## Comparing point defects in crystals that contain oxygen by change in volume per atom, substitution energy and gap between filled and empty levels

What follows is a set of 6 point defects in crystals that contain oxygen, with the change in volume per atom, substitution energy and gap between filled and empty levels of each worked out by calculation with r2SCAN in the unnamed code.

```
crystal   crystal structure                      defect  change in volume (%)  substitution energy (eV)  gap between filled and empty levels (eV)
Y2O3                  P-3m1  Sc-doped, cell of 45 atoms                 −0.75                      0.37                                      4.63
Ca2Nb2O7              Fd-3m  Mo-doped, cell of 44 atoms                 −0.35                      3.35                                      0.36
CaV2O5                 Pmmn  Fe-doped, cell of 32 atoms                 −0.08                      3.36                                      0.08
SrLu2O4                Cmcm  In-doped, cell of 28 atoms                  0.14                      4.79                                      0.46
SrTiO3               I4/mcm  Ta-doped, cell of 40 atoms                  0.25                      6.13                                      0.00
SrRu2O6               P-31m   P-doped, cell of 27 atoms                  1.37                      1.86                                      0.00
```

Where the gap between filled and empty levels is larger, the change in volume per atom is usually smaller. The trend is not without exceptions. The gap between filled and empty levels of In-doped SrLu2O4 is larger than that of Mo-doped Ca2Nb2O7, 0.46 eV compared with 0.36 eV, but the change in volume per atom of In-doped SrLu2O4 is larger: 0.14 % against −0.35 %. A mean gap between filled and empty levels of 0.15 eV for the 3 crystals that contain strontium compares with 1.69 eV for all the others. These energies are for neutral defects, with atoms exchanged against the pure elements.